# Elastic constant C13, minimum optical phonon frequency and Poisson's ratio across crystals that contain antimony

I ran PET-OMAD-S calculations in UPET for 12 crystals that contain antimony, and the table collects the resulting elastic constant C13, minimum optical phonon frequency and Poisson's ratio.

```
crystal,structure,C13 (GPa),min. optical phonon at Γ (cm⁻¹),Poisson's ratio
In3SbAs2,P3m1,28.26,31.6,0.30
InB3Sb4,R3m,42.76,32.5,0.36
AlIn3Sb4,P-4m2,35.18,39.5,0.29
Ga2InSb3,I-4m2,34.74,41.4,0.28
ZnAlSbTe,R3m,25.86,47.2,0.27
AlIn2Sb2As,I-4m2,37.62,49.0,0.29
Ga3SbPN,P3m1,49.98,49.1,0.35
CaZnSbF,P4/nmm,32.38,66.1,0.31
PdPtSbAs,P3m1,110.76,67.0,0.43
AlInSbN,R3m,43.16,71.0,0.35
Ca4Sb2O,I4/mmm,25.61,75.7,0.23
GaSbP6,R3m,34.59,86.3,0.24
```

The highest Poisson's ratio in the table belongs to PdPtSbAs (0.43), and the lowest to Ca4Sb2O (0.23). On the whole, the Poisson's ratio rises along with the elastic constant C13: where the elastic constant C13 is higher, the Poisson's ratio is usually higher too. The trend does not hold everywhere. Ga2InSb3 has a higher elastic constant C13 than In3SbAs2 (34.74 GPa vs. 28.26 GPa), and still its Poisson's ratio (0.28) is lower than that of In3SbAs2 (0.30). Likewise, AlIn3Sb4 has a higher elastic constant C13 than CaZnSbF (35.18 GPa and 32.38 GPa), while the Poisson's ratio of AlIn3Sb4, 0.29, is lower than the 0.31 found for CaZnSbF.